### Minimum direct gaps for crystals of two elements

VASP 6.6.1 was used with r2SCAN+D3(BJ) to calculate the minimum direct gaps of the 15 crystals of two elements tabulated below. Geometry relaxation was done separately with r2SCAN, and the resulting structures were used as they stood. Mean atomic masses are included for reference and are derived from the formulae, not from the calculations.

| crystal | mean atomic mass (u) | minimum direct gap (eV) |
|---|---|---|
| NaH (rock salt) | 12.00 | 5.25 |
| SiC7 (P3m1) | 14.02 | 3.71 |
| SiO2 (C2/c) | 20.03 | 6.70 |
| SiO2 (C222_1) | 20.03 | 6.32 |
| CaC2 (rutile) | 21.37 | 2.81 |
| CuCl (zinc blende) | 49.50 | 0.95 |
| SnO2 (fluorite) | 50.24 | 2.13 |
| AlAs (zinc blende) | 50.95 | 2.61 |
| BaO2 (I4/mmm) | 56.44 | 2.74 |
| Sb2O3 (Pccn) | 58.30 | 2.50 |
| Sn3N4 (P31c) | 58.88 | 0.73 |
| Sn3N4 (Fd-3m) | 58.88 | 0.93 |
| ZnTe (wurtzite) | 96.49 | 1.83 |
| ZnTe (zinc blende) | 96.49 | 1.80 |
| InI (Cmcm) | 120.86 | 1.62 |

The values of minimum direct gap span from 0.73 eV (Sn3N4 (P31c)) up to 6.70 eV (SiO2 (C2/c)). As a rule, though not without exception, a higher mean atomic mass is accompanied by a smaller minimum direct gap in this set. The trend does not hold for Sb2O3 and CuCl. Although Sb2O3 has the higher mean atomic mass of the two (58.30 u versus 49.50 u), its minimum direct gap of 2.50 eV is larger than that of CuCl (0.95 eV). Averaged over the 3 entries that contain silicon, the minimum direct gap is 5.58 eV, compared with 2.16 eV for the rest.